Calculated Poisson's ratio, shear modulus and elastic constant C11 of crystals of four elements

This table holds the Poisson's ratio, shear modulus and elastic constant C11 of 10 crystals of four elements. All values were computed in UPET at the PET-OMat-S level.

| crystal | structure | Poisson's ratio | shear modulus (GPa) | C11 (GPa) |
|---|---|---|---|---|
| HfTaNbC3 | I4mm | 0.23 | 178.4 | 505.73 |
| Al4Co2RhRu | I4/mmm | 0.24 | 113.2 | 336.87 |
| AlBAsN | R3m | 0.22 | 96.7 | 311.13 |
| TiAl2Co4W | P4/mmm | 0.30 | 86.4 | 320.84 |
| InFeBi2O6 | R3 | 0.32 | 39.6 | 190.15 |
| Li2NbVO6 | R3 | 0.33 | 38.9 | 171.69 |
| ErYGaCd | F-43m | 0.29 | 29.1 | 79.54 |
| AlTlAsP | P3m1 | 0.29 | 27.2 | 90.99 |
| Sn4Te2SeS | P4/mmm | 0.31 | 21.5 | 120.47 |
| Mg6CdTe4Se3 | R3m | 0.34 | 13.2 | 58.15 |

- The highest Poisson's ratio in the set belongs to Mg6CdTe4Se3 at 0.34, the lowest to AlBAsN at 0.22.
- Sorting by Poisson's ratio roughly sorts by shear modulus as well, but in the opposite direction.
- InFeBi2O6 and AlTlAsP go the other way. Although the Poisson's ratio of InFeBi2O6 is higher (0.32 versus 0.29), its shear modulus of 39.6 GPa is higher than the 27.2 GPa found for AlTlAsP.
- Split by whether they contain aluminium, the crystals give mean Poisson's ratios of 0.26 (the 4 that do) and 0.30 (the rest).